Consider 12 crystals of three elements. For each of them, entropy at 298 K, elastic constant C13 and shear modulus were calculated with PET-OMAD-S, using UPET 0.3.1, and the results are collected in the table.

| crystal | structure | entropy at 298 K (J/(K·mol of atoms)) | C13 (GPa) | shear modulus (GPa) |
|---|---|---|---|---|
| CaPd2Ge2 | I4/mmm | 37.60 | 79.04 | 29 |
| MgSiS3 | R-3 | 22.36 | 47.46 | 44 |
| TiRu6W | P4/mmm | 32.75 | 222.00 | 125 |
| Ga2BAs3 | P3m1 | 28.64 | 42.07 | 46 |
| NaBiSe2 | R-3m | 43.83 | 23.48 | 21 |
| MgZn2Se3 | P3m1 | 35.78 | 34.82 | 22 |
| MgZn2Te3 | I-4m2 | 40.44 | 35.77 | 18 |
| ZrHf3N4 | P4/mmm | 21.61 | 104.62 | 152 |
| TlBiS2 | R-3m | 45.35 | 31.89 | 22 |
| TiSi2C3 | I-4m2 | 11.57 | 134.62 | 76 |
| HfSiO4 | I4_1/a | 14.31 | 152.11 | 114 |
| ZnCdTe2 | R3m | 43.86 | 26.31 | 18 |

The entropy at 298 K ranges from 11.57 J/(K·mol of atoms) for TiSi2C3 up to 45.35 J/(K·mol of atoms) for TlBiS2. As a rule, though not without exceptions, a higher entropy at 298 K goes with a lower shear modulus in this table.

Against the tendency, TlBiS2 combines a higher entropy at 298 K than MgZn2Te3 (45.35 J/(K·mol of atoms) against 40.44 J/(K·mol of atoms)) with a shear modulus that is higher (22 GPa against 18 GPa). We find a further exception in TiRu6W and MgSiS3. Although TiRu6W has the higher entropy at 298 K of the two, 32.75 J/(K·mol of atoms) compared with 22.36 J/(K·mol of atoms), its shear modulus (125 GPa) is higher than that of MgSiS3 (44 GPa). If only the 3 crystals that contain silicon are taken, the mean entropy at 298 K is 16.08 J/(K·mol of atoms). Without them it is 36.65 J/(K·mol of atoms).